# Computed shear modulus, longitudinal speed of sound and mean nearest-neighbour distance of crystals of space group I4/mmm

We calculated shear modulus, longitudinal speed of sound and mean nearest-neighbour distance for 10 crystals of space group I4/mmm. The method was PET-OMat-S. The program was UPET 0.3.1. The results are listed below.

| crystal | shear modulus (GPa) | longitudinal speed of sound (km/s) | mean nearest-neighbour distance (Å) |
|---|---|---|---|
| K3Cd2Cl7 | 9.14 | 3.613 | 2.78 |
| CsTi2P2 | 15.13 | 3.777 | 2.75 |
| ZrPd7As2 | 37.97 | 4.416 | 2.62 |
| Fe2Ni | 48.32 | 5.228 | 2.48 |
| MnFeNi2 | 71.06 | 4.748 | 2.52 |
| FeCo4Ni4 | 86.36 | 5.769 | 2.48 |
| TiNb2N3 | 109.71 | 7.714 | 2.13 |
| Hf2Cr3N5 | 116.48 | 6.147 | 2.06 |
| ZrBe12 | 123.74 | 10.047 | 2.18 |
| ZrHf3N4 | 134.69 | 5.978 | 2.26 |

The shear modulus ranges from 9.14 GPa for K3Cd2Cl7 to 134.69 GPa for ZrHf3N4. The longitudinal speeds of sound mostly follow the shear moduli. A crystal with a higher shear modulus usually has a higher longitudinal speed of sound. ZrHf3N4 and TiNb2N3 are one exception to this. The shear modulus of ZrHf3N4 is higher (134.69 GPa against 109.71 GPa). Its longitudinal speed of sound is lower (5.978 km/s against 7.714 km/s).